### Change in volume per atom and distance to the site's neighbours across a set of point defects in crystals that contain carbon

For this exercise we calculated the change in volume per atom and distance to the site's neighbours of 17 point defects in crystals that contain carbon with PBEsol, using GPAW, and collected the results in the table.

```
crystal      crystal structure                                           defect  change in volume (%)  mean distance to neighbours (Å)
TaW2Mo2C5                 P3m1                                           25% Mn                 -2.16                             2.06
TaSiC2                    P3m1                       Al-doped, cell of 36 atoms                  0.83                             2.05
Si3GeC2                   Imm2                                            25% B                  3.81                             1.98
Nb2SnC                P6_3/mmc                        P-doped, cell of 32 atoms                  2.42                             2.36
Si5C                     P-6m2                        P-doped, cell of 36 atoms                 -0.27                             2.27
Ge7C                      P3m1                                         14.3% Ga                 -0.87                             2.44
Ti4C3                     C2/m  25% Pb, +3% biaxial strain in the (10-10) plane                  7.19                             2.30
Ge5C3                    P-43m                                          8.33% N                 -0.12                             2.09
TiNbC2                    R-3m                       Ta-doped, cell of 28 atoms                  0.02                             2.20
Cs2PtC2                  P-3m1                       Ir-doped, cell of 30 atoms                  0.38                             1.95
SiPbC2                    P3m1                                         16.7% Ga                  1.81                             2.07
Si2GeSnC2                   Cm                                          12.5% B                  0.88                             2.06
WC                     WC type                       Hf-doped, cell of 36 atoms                  1.13                             2.26
Al2CS                     P3m1                       Sn-doped, cell of 36 atoms                  1.50                             2.13
TiSiC2                  P6_3mc                       Nb-doped, cell of 32 atoms                  0.52                             2.03
Si2Ge2SnC                 P3m1                       Sb-doped, cell of 24 atoms                  2.08                             2.61
Ti3Mo3Si2C4               P3m1                                         16.7% Hf                  1.89                             2.20
```

- The change in volume per atom does not follow the distance to the site's neighbours in any recognisable way in this set.
- Split the table into the 3 crystals that contain tin and the rest. The mean distance to the site's neighbours is 2.34 Å in the first group and 2.15 Å in the second.
- Although TaW2Mo2C5 with 25% Mn and SiPbC2 with 16.7% Ga agree closely in distance to the site's neighbours (2.06 Å and 2.07 Å), the change in volume per atom of TaW2Mo2C5 with 25% Mn is -2.16 % and that of SiPbC2 with 16.7% Ga is 1.81 %.
- No crystal in the table exceeds Sb-doped Si2Ge2SnC in distance to the site's neighbours (2.61 Å), and none falls below Ir-doped Cs2PtC2 (1.95 Å).